The following table collects formation energy, shear modulus and bulk modulus for 11 crystals of four elements. These are calculated values, obtained with PET-OMat-S using UPET 0.3.1. Whether all of these crystals can be made is a question that calculations of this kind leave open, and some of them exist only on paper.

| crystal | structure | formation energy (eV/atom) | shear modulus (GPa) | bulk modulus (GPa) |
|---|---|---|---|---|
| Y2ScInN4 | R-3m | -1.298 | 96.5 | 163.4 |
| YZr2InN4 | Cmmm | -1.187 | 103.1 | 190.4 |
| Al5CoPt3Ru | Amm2 | -0.853 | 59.9 | 182.0 |
| Al4CoNiIr2 | P4/mmm | -0.767 | 55.1 | 191.4 |
| Sc4Fe3CoRh4 | P2/m | -0.532 | 56.6 | 115.6 |
| Ti2AlCo2Ir | Amm2 | -0.512 | 71.8 | 174.9 |
| Ta4Al3Co8Ag | I4/mmm | -0.241 | 61.5 | 183.6 |
| Fe2Sb2PS | Pm | -0.235 | 73.7 | 108.1 |
| AlIn3Co2Ni2 | I4mm | -0.091 | 35.6 | 127.2 |
| GeSnAsP | Cm | 0.049 | 27.9 | 51.9 |
| RbNdMgHg | F-43m | 0.121 | 9.5 | 21.9 |

There is a tendency in the table for the formation energy to be lower where the shear modulus is higher. We should not read too much into this tendency. For Fe2Sb2PS the shear modulus is 73.7 GPa and for Al4CoNiIr2 it is 55.1 GPa, so Fe2Sb2PS has the higher shear modulus. Its formation energy, however, is higher, at -0.235 eV/atom against -0.767 eV/atom. The formation energy ranges from -1.298 eV/atom for Y2ScInN4 to 0.121 eV/atom for RbNdMgHg. On average, the formation energy is -0.859 eV/atom for the 3 crystals that contain indium and -0.371 eV/atom for the rest.